This table holds calculated band gap and maximum atomic spin moment for 13 crystals of three elements. The calculations used PBE0 and were run in VASP. For the structures, I used the result of a relaxation with r2SCAN done before these runs. Unlike the other columns, the mean atomic mass follows from the formula alone and needs no calculation.

| crystal | band gap (eV) | mean atomic mass (u) | max. spin moment of an atom (μB) |
|---|---|---|---|
| MnCdSe2 (R3m) | 2.10 | 81.32 | 4.5 |
| MnCdTe2 (R3m) | 2.13 | 105.64 | 4.5 |
| CaMnO2 (P4/mmm) | 2.76 | 31.75 | 4.6 |
| MnCdTe2 (Cm) | 2.80 | 105.64 | 4.5 |
| MnCdSe2 (Cm) | 2.81 | 81.32 | 4.5 |
| Rb3Mo2Cl9 (P6_3/mmc) | 3.10 | 54.81 | 1.7 |
| MnCdS2 (Cm) | 3.35 | 57.87 | 4.4 |
| CrAgO2 (R-3m) | 3.51 | 47.97 | 2.9 |
| MnSiN2 (Pna2_1) | 4.68 | 27.76 | 4.4 |
| Ta2CoO6 (P4_2/mnm) | 4.71 | 57.43 | 2.7 |
| RbNiCl3 (P6_3/mmc) | 4.77 | 50.10 | 1.6 |
| Ta2NiO6 (P4_2/mnm) | 5.03 | 57.40 | 1.7 |
| NiCO3 (R-3c) | 5.55 | 23.74 | 1.8 |

At the top of the maximum atomic spin moment range is CaMnO2 with 4.6 μB, and at the bottom is RbNiCl3 with 1.6 μB. Crystals with a larger band gap mostly have a smaller maximum atomic spin moment. The tendency does not hold for MnSiN2 and Rb3Mo2Cl9. With 4.68 eV against 3.10 eV, MnSiN2 has the larger band gap, but its maximum atomic spin moment, 4.4 μB, is larger than that of Rb3Mo2Cl9, 1.7 μB.